### Computed maximum zone-centre phonon frequency without LO shift and volume per atom for crystals of two elements

Here are the calculated maximum zone-centre phonon frequency without LO shift and volume per atom of 13 crystals of two elements. Method: PW91, run in Quantum ESPRESSO.

```
crystal            max. phonon at Γ, no LO shift (cm⁻¹)  volume per atom (Å³)
TiO2 (P4_2/mnm)                                   774.3                 10.64
HfC (zinc blende)                                 541.9                 16.19
TiC (rock salt)                                   509.1                 10.17
TiN (rock salt)                                   505.5                  9.58
PtS (P4_2/mmc)                                    455.4                 19.05
TiAl (P4/mmm)                                     297.6                 16.24
ScN (rock salt)                                   285.3                 11.46
YP (rock salt)                                    239.6                 22.75
TiIn (P4/mmm)                                     226.7                 19.19
ScRu (CsCl type)                                  216.1                 16.51
ScAg (CsCl type)                                  166.5                 20.19
CdTe (wurtzite)                                   137.9                 36.02
KCl (rock salt)                                   128.9                 32.03
```

A higher maximum zone-centre phonon frequency without LO shift tends to go with a smaller volume per atom. Not all crystals follow this. TiO2 has a higher maximum zone-centre phonon frequency without LO shift than TiN, 774.3 cm⁻¹ against 505.5 cm⁻¹. Its volume per atom, 10.64 Å³, is still larger than the 9.58 Å³ of TiN. PtS and ScN are also an exception. PtS has the higher maximum zone-centre phonon frequency without LO shift (455.4 cm⁻¹ against 285.3 cm⁻¹), but its volume per atom is larger: 19.05 Å³ against 11.46 Å³. The volume per atom is largest for CdTe, with 36.02 Å³, and smallest for TiN, with 9.58 Å³.

Expect slightly low densities: PW91 usually gives slightly larger volumes than measured.